# Films with (100) faces that contain oxygen: electron affinity, surface energy, band gap and ionisation energy

The table lists the electron affinity, surface energy, band gap and ionisation energy of 6 films with (100) faces that contain oxygen, calculated with r2SCAN in GPAW 26.7.0.

| crystal | crystal structure | film | electron affinity (eV) | surface energy (J/m²) | band gap (eV) | ionisation energy (eV) |
|---|---|---|---|---|---|---|
| NaSbO3(100) | Pnma | 11.0 Å | 4.96 | 1.438 | 1.541 | 6.50 |
| InHO2(100) | Pmn2_1 | 6.7 Å | 4.70 | 1.292 | 2.225 | 6.93 |
| TiO2(100) | rutile | 9.2 Å | 5.23 | 0.923 | 2.802 | 8.03 |
| Al2O3(100) | C2/m | 11.5 Å | 1.90 | 0.779 | 5.327 | 7.23 |
| NbSi2BiO8(100) | I-4m2 | 10.2 Å | 4.67 | 0.495 | 1.952 | 6.62 |
| RbO(100) | Immm | 6.2 Å | 0.85 | 0.480 | 1.274 | 2.12 |

In most cases, a crystal with a larger band gap also has a higher ionisation energy. Al2O3(100) runs against this: its band gap is larger than that of TiO2(100) (5.327 eV against 2.802 eV), yet its ionisation energy is lower (7.23 eV against 8.03 eV).